### Films that contain tellurium compared by surface energy, band gap and electron affinity

Below are calculated values of surface energy, band gap and electron affinity for 9 films that contain tellurium. The calculations used PBE in Quantum ESPRESSO 7.5.

```
crystal          crystal structure    film  surface energy (J/m²)  band gap (eV)  electron affinity (eV)
SrTe(110)                rock salt   9.5 Å                    0.5           1.80                     2.5
Pb5Te2Se3(100)                C2/m   6.5 Å                    0.4           0.36                     4.2
SrMgTeSe(11-20)                R3m   4.3 Å                    0.3           2.10                     2.6
Zn5TeSe4(100)                I-4m2   8.3 Å                    0.3           1.54                     3.8
SrTe2(001)                    Pa-3   4.0 Å                    0.3           1.39                     3.1
Cd2HgTe2Se(100)              I-4m2   9.2 Å                    0.2           0.87                     4.3
ZnCdTe2(11-20)                 R3m   4.5 Å                    0.2           2.09                     3.3
SrCdGeTe4(100)               P-42m  21.0 Å                    0.1           0.26                     5.1
HgTe(110)              zinc blende  14.1 Å                    0.1           0.25                     4.7
```

A larger band gap usually goes with a smaller electron affinity here. This is a tendency, not a strict rule. SrMgTeSe(11-20) and SrTe(110) do not fit the tendency. The band gap is 2.10 eV for SrMgTeSe(11-20) and 1.80 eV for SrTe(110). The electron affinity is 2.6 eV for SrMgTeSe(11-20) and 2.5 eV for SrTe(110), so the electron affinity of SrMgTeSe(11-20) is larger. The largest band gap here is 2.10 eV, for SrMgTeSe(11-20). The smallest is 0.25 eV, for HgTe(110).